This table holds calculated values, not measured ones: the bulk modulus and elastic constant C13 of 15 crystals of space group I-4m2 that contain oxygen, obtained with MACE-MPA-0 in MACE 0.3.16.

\begin{tabular}{lrr}
\hline
crystal & bulk modulus (GPa) & C13 (GPa) \\
\hline
YTaGe2O8 & 185.8 & 131.6 \\
ZrHfSiGeO8 & 198.3 & 139.9 \\
HfNbSiGeO8 & 205.0 & 141.5 \\
TaInSi2O8 & 212.9 & 151.3 \\
YTi2TaO8 & 187.5 & 126.4 \\
LuNbSi2O8 & 198.3 & 131.7 \\
ScTaO4 & 165.1 & 116.4 \\
LaTaSi2O8 & 179.1 & 123.6 \\
Mg2Cu3O5 & 116.5 & 112.3 \\
Zr2SiSnO8 & 191.9 & 138.9 \\
TiTaO4 & 124.0 & 87.1 \\
HfTiSiGeO8 & 206.9 & 139.4 \\
HfTiSi2O8 & 211.9 & 143.3 \\
Na2LaNdO4 & 87.3 & 61.1 \\
TiNbSiGeO8 & 191.3 & 134.6 \\
\hline
\end{tabular}

Crystals with a higher elastic constant C13 mostly have a higher bulk modulus as well. Compare Zr2SiSnO8 with LuNbSi2O8. Although Zr2SiSnO8 has the higher elastic constant C13, 138.9 GPa against 131.7 GPa, its bulk modulus of 191.9 GPa is lower than that of LuNbSi2O8, 198.3 GPa. The bulk modulus ranges from 87.3 GPa for Na2LaNdO4 to 212.9 GPa for TaInSi2O8. Calculations of this kind do not show whether all of these crystals can be made, and some of them exist only on paper.